**Results for crystals of space group Cmcm: maximum atomic spin moment and formation energy**

Listed below are 13 crystals of space group Cmcm together with their maximum atomic spin moment and formation energy, as calculated with PBE using VASP. The mean atomic mass follows from the chemical formula, so it does not depend on the calculations.

| crystal | max. spin moment of an atom (μB) | formation energy (eV/atom) | mean atomic mass (u) |
|---|---|---|---|
| ScCrC2 | 0.00 | -0.35 | 30.24 |
| Fe2SiB2 | 1.81 | -0.05 | 32.28 |
| YMg4Mn | 3.50 | 0.07 | 40.18 |
| La2Mn3Al9 | 2.64 | -0.30 | 48.96 |
| CrBiO4 | 1.22 | -1.35 | 54.16 |
| Ti2GaFeCo2 | 1.82 | -0.37 | 56.53 |
| Y3Ni2Si3 | 0.00 | -0.84 | 58.54 |
| CrCo2BSb | 2.36 | 0.08 | 60.49 |
| Y5VCu5 | 2.26 | -0.14 | 73.93 |
| Ba2Ni4Ge5 | 0.00 | -0.42 | 79.33 |
| NiW3B3 | 0.00 | -0.42 | 91.81 |
| CoW3B3 | 0.00 | -0.45 | 91.84 |
| Cs2MnAs2 | 3.25 | -0.32 | 94.12 |

The table shows a tendency for the maximum atomic spin moment to be larger in crystals whose formation energy is higher. The comparison of ScCrC2 with CrBiO4 departs from the trend: the formation energy is -0.35 eV/atom for ScCrC2 and -1.35 eV/atom for CrBiO4, but the maximum atomic spin moment is 0.00 μB and 1.22 μB, so ScCrC2 has the smaller value. The mean maximum atomic spin moment is 3.13 μB among the 3 crystals that contain manganese and 0.95 μB among the others.